# Films with (001) faces: computed band gap, ionisation energy, surface energy and mean nearest-neighbour distance

The table below covers 7 films with (001) faces. Its columns give the band gap, ionisation energy, surface energy and mean nearest-neighbour distance. None of these values was measured. They come from HSE06 calculations in VASP.

```
crystal         crystal structure    film  band gap (eV)  ionisation energy (eV)  surface energy (J/m²)  mean nearest-neighbour distance (Å)
TlCl(001)               rock salt   9.5 Å          3.711                    6.09                   0.08                               3.1716
AgPbAsS3(001)              P2_1/c   3.6 Å          2.369                    5.66                   0.15                               2.3890
RhSbS(001)                  P2_13   6.0 Å          0.891                    5.23                   1.00                               2.3607
LiInSi2O6(001)               C2/c  10.1 Å          3.459                    7.17                   1.31                               1.6795
Ta2O5(001)                   C2/c   8.0 Å          4.517                    9.49                   1.58                               1.8371
Ta2ZnO6(001)             P4_2/mnm   9.2 Å          4.603                    8.93                   1.80                               1.8661
SiN2(001)                    Pa-3   6.7 Å          4.669                    6.62                   2.50                               1.5821
```

The surface energy and the mean nearest-neighbour distance mostly move in opposite directions here. Where the surface energy is higher, the mean nearest-neighbour distance is usually smaller. The tendency does not always hold. For Ta2ZnO6(001) the surface energy is 1.80 J/m², for LiInSi2O6(001) it is 1.31 J/m². The mean nearest-neighbour distance of Ta2ZnO6(001) is 1.8661 Å, which is larger than the 1.6795 Å of LiInSi2O6(001). Of all crystals here, SiN2(001) has the highest surface energy: 2.50 J/m². TlCl(001) has the lowest surface energy: 0.08 J/m².